Longitudinal speed of sound and bulk modulus of crystals that contain germanium

The table lists the longitudinal speed of sound and bulk modulus of 9 crystals that contain germanium. The values were calculated with PBE+D3(BJ) in CP2K.

```
crystal   structure  longitudinal speed of sound (km/s)  bulk modulus (GPa)
CsRbGeF6      F-43m                                2.65                17.6
Ba3Ge2     P4_32_12                                3.11                29.9
Ge3Pb          P3m1                                3.44                41.1
BaAlGe        P-6m2                                4.50                45.7
GePb4C3       P-43m                                3.52                60.3
GeSn2C        P-4m2                                4.53                69.3
GeSn4C3       P-43m                                5.18                89.4
ZnGeN2          R3m                                6.57               150.4
MgGeO3          R-3                                7.78               162.6
```

Most crystals with a higher longitudinal speed of sound also show a higher bulk modulus. BaAlGe and GePb4C3 are an exception. BaAlGe has the higher longitudinal speed of sound (4.50 km/s against 3.52 km/s). Yet its bulk modulus is lower, at 45.7 GPa against 60.3 GPa. Among these crystals, the bulk modulus is highest for MgGeO3 and lowest for CsRbGeF6. The values are 162.6 GPa and 17.6 GPa.